## Mean nearest-neighbour distance, formation energy, bulk modulus and Debye temperature across crystals that contain arsenic

I ran PBE+D4 calculations in CP2K on 13 crystals that contain arsenic, and the table below collects their mean nearest-neighbour distance, formation energy, bulk modulus and Debye temperature.

```json
[
  {"crystal": "In3SbAsP (Cm)", "mean nearest-neighbour distance (Å)": 2.62, "formation energy (eV/atom)": -0.126, "bulk modulus (GPa)": 52.3, "elastic Debye temperature (K)": 230.8},
  {"crystal": "In4SbAsP2 (P-4m2)", "mean nearest-neighbour distance (Å)": 2.62, "formation energy (eV/atom)": -0.127, "bulk modulus (GPa)": 55.1, "elastic Debye temperature (K)": 238.8},
  {"crystal": "Al3InSb2As2 (Amm2)", "mean nearest-neighbour distance (Å)": 2.56, "formation energy (eV/atom)": -0.188, "bulk modulus (GPa)": 58.1, "elastic Debye temperature (K)": 289.4},
  {"crystal": "Al2SbAs (P3m1)", "mean nearest-neighbour distance (Å)": 2.52, "formation energy (eV/atom)": -0.220, "bulk modulus (GPa)": 60.9, "elastic Debye temperature (K)": 324.2},
  {"crystal": "In3AsP2 (Imm2)", "mean nearest-neighbour distance (Å)": 2.57, "formation energy (eV/atom)": -0.193, "bulk modulus (GPa)": 61.4, "elastic Debye temperature (K)": 268.7},
  {"crystal": "In3AsP2 (I-4m2)", "mean nearest-neighbour distance (Å)": 2.58, "formation energy (eV/atom)": -0.190, "bulk modulus (GPa)": 61.4, "elastic Debye temperature (K)": 268.6},
  {"crystal": "Al3SbAs2 (I-4m2)", "mean nearest-neighbour distance (Å)": 2.50, "formation energy (eV/atom)": -0.278, "bulk modulus (GPa)": 65.3, "elastic Debye temperature (K)": 346.3},
  {"crystal": "InAs (Immm)", "mean nearest-neighbour distance (Å)": 2.84, "formation energy (eV/atom)": -0.071, "bulk modulus (GPa)": 69.2, "elastic Debye temperature (K)": 237.1},
  {"crystal": "Al3BSb2As2 (Amm2)", "mean nearest-neighbour distance (Å)": 2.37, "formation energy (eV/atom)": 0.018, "bulk modulus (GPa)": 69.5, "elastic Debye temperature (K)": 352.4},
  {"crystal": "Al3SbAsP (Cm)", "mean nearest-neighbour distance (Å)": 2.43, "formation energy (eV/atom)": -0.343, "bulk modulus (GPa)": 69.6, "elastic Debye temperature (K)": 379.7},
  {"crystal": "Al2AsP (R3m)", "mean nearest-neighbour distance (Å)": 2.39, "formation energy (eV/atom)": -0.509, "bulk modulus (GPa)": 79.9, "elastic Debye temperature (K)": 454.5},
  {"crystal": "Al3AsP2 (I-4m2)", "mean nearest-neighbour distance (Å)": 2.38, "formation energy (eV/atom)": -0.548, "bulk modulus (GPa)": 83.0, "elastic Debye temperature (K)": 481.5},
  {"crystal": "Al3AsP2 (Imm2)", "mean nearest-neighbour distance (Å)": 2.38, "formation energy (eV/atom)": -0.550, "bulk modulus (GPa)": 83.0, "elastic Debye temperature (K)": 481.9}
]
```

For Debye temperature, the range runs from 230.8 K for In3SbAsP up to 481.9 K for Al3AsP2 (Imm2). As a rule, the Debye temperature is lower where the mean nearest-neighbour distance is larger, with some exceptions. I note an exception in Al2AsP and Al3BSb2As2. The mean nearest-neighbour distance is 2.39 Å for Al2AsP and 2.37 Å for Al3BSb2As2, and the Debye temperature is 454.5 K and 352.4 K, so the Debye temperature of Al2AsP is higher. For the 6 entries that contain indium, the mean Debye temperature comes to 255.6 K. For the others it is 402.9 K. Al3BSb2As2 and Al3AsP2 (I-4m2) share almost the same mean nearest-neighbour distance, at 2.37 Å and 2.38 Å, but their Debye temperature differs, 352.4 K for Al3BSb2As2 and 481.5 K for Al3AsP2 (I-4m2).